Calculated outward shift of the neighbours, defect formation energy and maximum shift of a host atom of point defects in crystals that contain cadmium

The table lists the outward shift of the neighbours, defect formation energy and maximum shift of a host atom of 8 point defects in crystals that contain cadmium, which I calculated with PBE in GPAW 26.7.0.

```json
[
  {"crystal": "Cd5HgTe3S3", "crystal structure": "Pm", "defect": "Te vacancy (site 2 of 3), cell of 23 atoms", "mean outward shift of neighbours (Å)": -0.14, "defect formation energy (eV)": 2.3, "max. shift of a host atom (Å)": 0.80},
  {"crystal": "Cd3SeS2", "crystal structure": "P3m1", "defect": "Se vacancy (site 1 of 2), cell of 35 atoms", "mean outward shift of neighbours (Å)": -0.28, "defect formation energy (eV)": 2.6, "max. shift of a host atom (Å)": 0.57},
  {"crystal": "CdF2", "crystal structure": "–", "defect": "Cd vacancy, sheet, cell of 35 atoms", "mean outward shift of neighbours (Å)": 0.30, "defect formation energy (eV)": 1.3, "max. shift of a host atom (Å)": 0.32},
  {"crystal": "Cd4Hg2Te5S", "crystal structure": "P3m1", "defect": "Hg-on-Te antisite (site 4 of 5), cell of 36 atoms", "mean outward shift of neighbours (Å)": 0.11, "defect formation energy (eV)": 2.4, "max. shift of a host atom (Å)": 0.21},
  {"crystal": "Cd2TeSe", "crystal structure": "P-4m2", "defect": "Te-on-Se antisite, cell of 32 atoms", "mean outward shift of neighbours (Å)": 0.13, "defect formation energy (eV)": 0.3, "max. shift of a host atom (Å)": 0.13},
  {"crystal": "CdCu2SnTe4", "crystal structure": "I-42m", "defect": "Cu vacancy, cell of 31 atoms", "mean outward shift of neighbours (Å)": -0.09, "defect formation energy (eV)": 0.4, "max. shift of a host atom (Å)": 0.12},
  {"crystal": "Al2Cd", "crystal structure": "I4/mmm", "defect": "Al-on-Cd antisite, cell of 27 atoms", "mean outward shift of neighbours (Å)": -0.04, "defect formation energy (eV)": -0.3, "max. shift of a host atom (Å)": 0.05},
  {"crystal": "Cd2HgSeS2", "crystal structure": "P3m1", "defect": "Hg-on-Cd antisite (next to 3 S and 1 Se), cell of 24 atoms", "mean outward shift of neighbours (Å)": 0.03, "defect formation energy (eV)": 0.9, "max. shift of a host atom (Å)": 0.05}
]
```

- The defect formation energy ranges from -0.3 eV for the Al-on-Cd antisite in Al2Cd to 2.6 eV for the Se vacancy in Cd3SeS2.
- As a tendency, I see a larger maximum shift of a host atom in the crystals whose defect formation energy is higher.
- This does not hold for the Hg-on-Cd antisite in Cd2HgSeS2 and the Te-on-Se antisite in Cd2TeSe. With 0.9 eV against 0.3 eV, the Hg-on-Cd antisite in Cd2HgSeS2 has the higher defect formation energy, yet its maximum shift of a host atom is smaller: 0.05 Å against 0.13 Å.

I treat the defects as neutral and give their energies for exchange of atoms with the pure elements.